The following table holds 9 crystals that contain oxygen. For each of them the shear modulus and Poisson's ratio were calculated with PET-OMat-S, and the program used was UPET.

| crystal | shear modulus (GPa) | Poisson's ratio |
|---|---|---|
| Li3Al2NiO6 (C2/m) | 83 | 0.2421 |
| TiWO5 (Pmm2) | 68 | 0.3106 |
| Li2TaNbO6 (R3) | 68 | 0.2538 |
| Li2VGaO4 (C2/m) | 65 | 0.2748 |
| HfVO4 (Pmn2_1) | 48 | 0.3563 |
| Zr3HfO8 (C222) | 45 | 0.3808 |
| LiMn2CuO4 (P-1) | 36 | 0.3418 |
| LaLuO3 (P-6m2) | 32 | 0.3595 |
| CdCo3O4 (P3m1) | 23 | 0.4038 |

The Poisson's ratio ranges from 0.2421 for Li3Al2NiO6 up to 0.4038 for CdCo3O4. On the whole, the Poisson's ratio is lower where the shear modulus is higher, although this is a tendency and not a strict rule. One exception: TiWO5 has a higher shear modulus than Li2VGaO4 (68 GPa against 65 GPa), while its Poisson's ratio is higher (0.3106 against 0.2748). Splitting the table in two, we find a mean Poisson's ratio of 0.2781 for the 4 crystals that contain lithium and of 0.3622 for the rest.